**Band gap, mean nearest-neighbour distance, effective hole mass and density of crystals that contain titanium**

For 21 crystals that contain titanium, the band gap, mean nearest-neighbour distance, effective hole mass and density were calculated with PBE, using GPAW 26.7.0, and are listed in the table.

| crystal | structure | band gap (eV) | mean nearest-neighbour distance (Å) | hole mass (mₑ) | density (g/cm³) |
|---|---|---|---|---|---|
| BaSrTi2O6 | P4mm | 1.8 | 2.084 | 1.355 | 5.38 |
| TiSiO4 | P321 | 3.6 | 1.710 | 1.620 | 2.01 |
| BaCaTi2O6 | Amm2 | 2.3 | 2.028 | 1.310 | 4.84 |
| HfTiSi2O8 | I-4m2 | 2.5 | 1.718 | 2.230 | 5.35 |
| TiSi3O8 | Immm | 1.8 | 1.804 | 1.526 | 4.09 |
| TiNiSn | half-Heusler | 0.5 | 2.573 | 0.928 | 7.13 |
| ZrTiPb2O6 | Imm2 | 2.4 | 2.037 | 0.548 | 7.77 |
| KScTi2O6 | I-42m | 2.0 | 2.061 | 1.095 | 4.06 |
| TiGe2SnO6 | R3m | 1.4 | 1.962 | 2.245 | 5.10 |
| TiSi3C4 | P3m1 | 1.0 | 1.919 | 0.719 | 3.34 |
| TiSnSe4 | I-4 | 0.5 | 2.442 | 0.690 | 4.22 |
| TiSi2O6 | C2 | 4.1 | 1.661 | 2.679 | 2.41 |
| TiTl2As2S6 | P-3 | 0.8 | 2.473 | 0.505 | 4.75 |
| ZrHf2TiO8 | I-42m | 3.3 | 1.991 | 1.666 | 7.72 |
| BaSrTi2O6 | Pmm2 | 1.8 | 2.081 | 1.233 | 5.38 |
| HfTi2Pb3O9 | P-3m1 | 2.1 | 2.107 | 0.508 | 8.65 |
| Sr2ZrTiO6 | Fm-3m | 2.4 | 2.161 | 1.262 | 5.12 |
| TiO2 | Pbca | 2.4 | 1.891 | 1.536 | 4.01 |
| Li2TiWO6 | R3 | 3.6 | 1.905 | 1.890 | 5.20 |
| HfTi2GeO8 | Imm2 | 1.5 | 1.950 | 2.087 | 5.95 |
| HfTiC2 | P6_3mc | 0.6 | 2.047 | 0.737 | 7.34 |

Crystals with a larger effective hole mass tend to have a smaller mean nearest-neighbour distance. One exception is BaSrTi2O6 (P4mm). Its effective hole mass of 1.355 mₑ is larger than the 0.719 mₑ of TiSi3C4, but its mean nearest-neighbour distance, 2.084 Å, is larger than that of TiSi3C4, 1.919 Å. A further case is Sr2ZrTiO6 compared with ZrTiPb2O6. Although Sr2ZrTiO6 has the larger effective hole mass (1.262 mₑ versus 0.548 mₑ), its mean nearest-neighbour distance is larger, at 2.161 Å versus 2.037 Å. The effective hole mass is largest for TiSi2O6 and smallest for TiTl2As2S6, with values of 2.679 mₑ and 0.505 mₑ. Taking only the 16 crystals that contain oxygen, the effective hole mass averages 1.549 mₑ. The remaining crystals average 0.716 mₑ.

The calculations do not settle whether these crystals can all be made, and some are purely hypothetical.